Worked example: volume per atom and minimum direct gap of crystals of space group P-3m1

The values in the table are not measured but calculated: volume per atom and minimum direct gap for 15 crystals of space group P-3m1, obtained with PBEsol in VASP 6.6.1.

```
crystal     volume per atom (Å³)  minimum direct gap (eV)
YAl5N6                     9.254                     1.20
Li2SnN2                   10.015                     2.25
Ti2CN4                    10.339                     1.38
Sc3GaN4                   12.671                     1.47
Sr3Hf2SnO9                13.620                     4.50
BaZn2F6                   13.692                     4.19
W2MoO9                    13.743                     0.51
BaHfP2O8                  14.787                     4.55
BaZrP2O8                  15.065                     4.03
Ba3Nb2PbO9                15.748                     2.11
Ca2HN                     15.795                     1.80
Mg2PbSe2S                 21.911                     1.50
Sr2CaS3                   25.234                     2.81
Pb3Te2Se                  31.671                     0.49
Cs2PtSi2                  42.957                     0.37
```

The minimum direct gap does not follow the volume per atom in any clear way for these crystals. In this set, no crystal has a volume per atom above that of Cs2PtSi2 (42.957 Å³), and none has one below that of YAl5N6 (9.254 Å³).